**Crystals of three elements: computed band gaps**

Below you will find band gaps of 11 crystals of three elements. The numbers come from HSE06@PBE calculations run in GPAW. Before these calculations, the structures were relaxed with a different method, PBE. Unlike the other columns, mean atomic mass follows from the chemical formula alone.

| crystal | mean atomic mass (u) | band gap (eV) |
|---|---|---|
| NaAlO2 (Pna2_1) | 20.49 | 5.4 |
| KClO4 (F-43m) | 23.09 | 7.0 |
| MgZn5O6 (R3) | 37.27 | 2.9 |
| Ga2InN3 (P6_3mc) | 49.38 | 1.5 |
| Zn8SeS7 (P3m1) | 51.65 | 2.5 |
| GaInN2 (Pmn2_1) | 53.14 | 1.3 |
| GaAuO3 (C2/c) | 62.94 | 2.8 |
| ZrHf3S8 (P-4m2) | 73.60 | 1.7 |
| LiBeBi (P6_3/mmc) | 74.98 | 1.3 |
| Ag3BrCl2 (Immm) | 79.07 | 2.2 |
| Cs4Sb3P3 (Cm) | 98.98 | 1.0 |

In most cases a larger band gap goes along with a lower mean atomic mass. The trend breaks for Ag3BrCl2 and GaInN2. With 2.2 eV against 1.3 eV, the band gap of Ag3BrCl2 is larger, while its mean atomic mass of 79.07 u is higher than the 53.14 u of GaInN2. Taking the 4 crystals that contain oxygen as one group, their mean band gap is 4.5 eV, while the rest of the table averages 1.6 eV. KClO4 comes out on top for band gap with 7.0 eV, while Cs4Sb3P3 sits at the bottom with 1.0 eV.